### Calculated formation energy and density of states near the Fermi level of crystals that contain copper

For 14 crystals that contain copper, the formation energy and density of states near the Fermi level given here were obtained from PBE calculations carried out with Quantum ESPRESSO 7.5.

```json
[
  {"crystal": "Cu3Pd5 (I4/mmm)", "formation energy (eV/atom)": -0.0798, "DOS within 0.2 eV of the Fermi level (states/eV per atom)": 0.83},
  {"crystal": "CuPt3 (Pmmm)", "formation energy (eV/atom)": -0.0595, "DOS within 0.2 eV of the Fermi level (states/eV per atom)": 1.39},
  {"crystal": "CoCuAg (P2_1/m)", "formation energy (eV/atom)": 0.2804, "DOS within 0.2 eV of the Fermi level (states/eV per atom)": 0.85},
  {"crystal": "CuBr2 (P2_1/c)", "formation energy (eV/atom)": -0.3248, "DOS within 0.2 eV of the Fermi level (states/eV per atom)": 0.64},
  {"crystal": "Cu3AgPt (R3m)", "formation energy (eV/atom)": -0.0024, "DOS within 0.2 eV of the Fermi level (states/eV per atom)": 0.34},
  {"crystal": "Al2Cu3Ag3 (R-3m)", "formation energy (eV/atom)": -0.0432, "DOS within 0.2 eV of the Fermi level (states/eV per atom)": 0.27},
  {"crystal": "Cu2GeSbP (P4mm)", "formation energy (eV/atom)": 0.1303, "DOS within 0.2 eV of the Fermi level (states/eV per atom)": 0.34},
  {"crystal": "Cu3Pt2 (I4/mmm)", "formation energy (eV/atom)": -0.0703, "DOS within 0.2 eV of the Fermi level (states/eV per atom)": 0.63},
  {"crystal": "AlCu (P3m1)", "formation energy (eV/atom)": -0.0576, "DOS within 0.2 eV of the Fermi level (states/eV per atom)": 0.32},
  {"crystal": "AlCu2Ru (P4/mmm)", "formation energy (eV/atom)": 0.0510, "DOS within 0.2 eV of the Fermi level (states/eV per atom)": 0.69},
  {"crystal": "ZnAl4Cu (I422)", "formation energy (eV/atom)": -0.0548, "DOS within 0.2 eV of the Fermi level (states/eV per atom)": 0.28},
  {"crystal": "Al3Cu (P4/mmm)", "formation energy (eV/atom)": -0.1020, "DOS within 0.2 eV of the Fermi level (states/eV per atom)": 0.30},
  {"crystal": "Cu6AgPt (P-6m2)", "formation energy (eV/atom)": -0.0312, "DOS within 0.2 eV of the Fermi level (states/eV per atom)": 0.30},
  {"crystal": "Cu2AuSn (Heusler)", "formation energy (eV/atom)": 0.0236, "DOS within 0.2 eV of the Fermi level (states/eV per atom)": 0.28}
]
```

Of all the crystals in the table, CuPt3 shows the highest density of states near the Fermi level (1.39 states/eV per atom) and Al2Cu3Ag3 the lowest (0.27 states/eV per atom). Across these entries, the density of states near the Fermi level does not follow the formation energy in any recognizable way.